For 14 crystals that contain silicon, the density of states near the Fermi level and mean nearest-neighbour distance were calculated in GPAW 26.7.0 at the PW91 level and are listed below.

```
crystal	structure	DOS within 0.2 eV of the Fermi level (states/eV per atom)	mean nearest-neighbour distance (Å)
SiPb	zinc blende	0.1	2.7151
SrAl2Si2	P-3m1	0.1	2.6649
RuSi	CsCl type	0.1	2.5487
Si3C	R3m	0.2	2.0338
TiNb2Si6	C222	0.3	2.5813
TiSi2	Fddd	0.4	2.5450
TiSi	I-4m2	0.4	2.5182
GaSi	I-4m2	0.5	2.6200
InSi	I-4m2	0.5	2.7932
TaSi	I-4m2	0.5	2.5441
SiPb	CsCl type	0.6	3.1528
Ti3NbSi4	Pmmm	0.6	2.6012
RuSi2	fluorite	0.8	2.4651
VCr3Si4	R3	1.0	2.3328
```

Across these crystals, density of states near the Fermi level shows no clear dependence on mean nearest-neighbour distance. For RuSi and TaSi, mean nearest-neighbour distance is almost identical at 2.5487 Å and 2.5441 Å, whereas density of states near the Fermi level differs clearly, at 0.1 states/eV per atom and 0.5 states/eV per atom. At the top of the mean nearest-neighbour distance range sits SiPb (CsCl type) with 3.1528 Å. At the bottom is Si3C with 2.0338 Å.